For 13 crystals of space group Imm2 we computed the longitudinal speed of sound and mean nearest-neighbour distance at the Stillinger-Weber level in LAMMPS. The results are given in the following table.

\begin{tabular}{lrr}
\hline
crystal & longitudinal speed of sound (km/s) & mean nearest-neighbour distance (Å) \\
\hline
Zn5TeSeS3 & 5.146 & 2.4137 \\
Zn3Cd2TeSe4 & 4.208 & 2.5318 \\
Zn7SeS6 & 5.186 & 2.3523 \\
Zn5TeSe3S & 4.821 & 2.4574 \\
Zn3SeS2 & 5.295 & 2.3745 \\
Cd2HgS3 & 4.365 & 2.5283 \\
ZnCd2TeS2 & 4.587 & 2.5081 \\
Hg5Te2Se2S & 2.964 & 2.6471 \\
Cd3SeS2 & 4.592 & 2.5420 \\
Cd5TeSe2S2 & 4.172 & 2.5788 \\
ZnCd2Se3 & 4.166 & 2.5165 \\
Zn3Hg2Se5 & 3.691 & 2.4936 \\
Cd2HgTe2S & 3.442 & 2.6807 \\
\hline
\end{tabular}

The mean nearest-neighbour distance is largest for Cd2HgTe2S (2.6807 Å) and smallest for Zn7SeS6 (2.3523 Å). Broadly speaking, the crystals whose longitudinal speed of sound is higher are the ones whose mean nearest-neighbour distance is smaller. For Cd3SeS2 against Zn3Hg2Se5 it works the other way: the higher longitudinal speed of sound belongs to Cd3SeS2 (4.592 km/s against 3.691 km/s), but the mean nearest-neighbour distance of Cd3SeS2 is larger (2.5420 Å against 2.4936 Å). Not every crystal here is known to be makeable. Calculations like these cannot show that, and some exist only on paper.